In the following table I have gathered the density and volume per atom of 10 crystals of space group C2/m that contain oxygen, which were obtained from SevenNet-0 calculations carried out in SevenNet.

| crystal | density (g/cm³) | volume per atom (Å³) |
|---|---|---|
| Li5SbO5 | 3.53 | 10.124 |
| Li3Al2GaO6 | 3.87 | 8.592 |
| Y2Si2O7 | 3.89 | 13.441 |
| ZnGeO3 | 5.28 | 11.708 |
| Mg2GeSnO6 | 5.37 | 10.381 |
| Y2Hf2O7 | 5.90 | 16.537 |
| Hf2In2O7 | 6.81 | 15.476 |
| WPb2O5 | 7.43 | 18.951 |
| InAg3Bi2O6 | 7.46 | 17.677 |
| HfCdO3 | 7.96 | 14.137 |

At 7.96 g/cm³, the density of HfCdO3 is the highest in the table, whereas Li5SbO5 has the lowest density, with 3.53 g/cm³. There is a tendency in the table for a higher density to go together with a larger volume per atom, even if not every crystal fits it. When Mg2GeSnO6 and Y2Si2O7 are compared, the tendency is reversed: Mg2GeSnO6 has the higher density, 5.37 g/cm³ against 3.89 g/cm³, yet its volume per atom is smaller, 10.381 Å³ against 13.441 Å³. The density of a crystal is its mean atomic mass divided by its volume per atom. With the mass in u and the volume in Å³, multiplying the result by 1.6605 gives the density in g/cm³. Li3Al2GaO6 and Y2Si2O7 have nearly the same density (3.87 g/cm³ and 3.89 g/cm³), but their volume per atom differs clearly, being 8.592 Å³ for Li3Al2GaO6 and 13.441 Å³ for Y2Si2O7.